We calculate the elastic constant C44, minimum optical phonon frequency, effective electron mass and longitudinal speed of sound of 13 crystals of space group P3m1 with PBE, running GPAW 26.7.0, and collect the results in this table.

```
crystal      C44 (GPa)  min. optical phonon at Γ (cm⁻¹)  electron mass (mₑ)  longitudinal speed of sound (km/s)
MgCd3Te2Se2      12.29                               25                0.09                                 3.4
ZnCdTe2          14.29                               34                0.07                                 3.3
BeCd2Te2Se       14.98                               28                0.09                                 3.5
MgZnBeTe3        16.43                               37                0.14                                 3.9
Zn2CdTeSe2       17.71                               35                0.07                                 3.8
AlCuNCl          18.08                               53                0.38                                 6.3
ZnBeCdTe3        18.57                               32                0.10                                 3.6
Ge2SnTe2Se       24.71                               48                0.31                                 3.2
Ga2CS            32.19                               99                0.15                                 5.7
AlBSbAs          39.96                               71                0.26                                 5.7
Li3LaAsP         41.50                              105                0.30                                 5.3
YScInN3          76.20                               97                0.49                                 6.9
ScAlGaN3        122.95                              143                0.47                                 9.0
```

For the 3 crystals that contain nitrogen, the effective electron mass averages 0.45 mₑ, compared with 0.16 mₑ for the rest. As a rule, though not without exceptions, the elastic constant C44 is higher where the effective electron mass is larger.

AlCuNCl breaks the pattern relative to Ga2CS. Its effective electron mass is larger (0.38 mₑ against 0.15 mₑ), while its elastic constant C44 is lower (18.08 GPa against 32.19 GPa). One more exception comes from MgCd3Te2Se2 and Zn2CdTeSe2. Although MgCd3Te2Se2 has the larger effective electron mass, 0.09 mₑ compared with 0.07 mₑ, its elastic constant C44 of 12.29 GPa is lower than the 17.71 GPa of Zn2CdTeSe2. These calculations do not show whether all of these crystals can be made, and some exist only on paper.